## Sheets that contain selenium: energy above the bulk, electron affinity, ionisation energy and effective hole mass

The table that follows gathers 10 sheets that contain selenium together with their energy above the bulk, electron affinity, ionisation energy and effective hole mass. The values are not measured but calculated, with rev-vdW-DF2 as implemented in VASP 6.6.1.

```
crystal             form  energy above the bulk (J/m²)  electron affinity (eV)  ionisation energy (eV)  hole mass (mₑ)
AlIn2Se3    single layer                          0.25                   4.329                   6.181           2.909
InSe            3 layers                          0.25                   5.038                   5.668           1.491
SnSe2           4 layers                          0.31                   5.573                   6.069           1.189
MoSe2           3 layers                          0.37                   4.279                   5.273           1.081
WSe2            3 layers                          0.37                   3.989                   5.153           0.989
Pt2SnSe4S2  single layer                          0.27                   4.516                   6.162           0.945
Sb2Se3          2 layers                          0.47                   4.481                   5.216           0.727
Hf2Se3S         2 layers                          0.33                   5.321                   5.797           0.189
HfSeS       single layer                          0.32                   5.327                   5.910           0.181
ZrHfSe4     single layer                          0.34                   5.250                   5.706           0.173
```

On the whole, crystals with a higher energy above the bulk have a lower ionisation energy, although there are exceptions. A counterexample: HfSeS (energy above the bulk 0.32 J/m², ionisation energy 5.910 eV) and InSe (energy above the bulk 0.25 J/m², ionisation energy 5.668 eV). The energy above the bulk of HfSeS is higher, yet its ionisation energy is higher.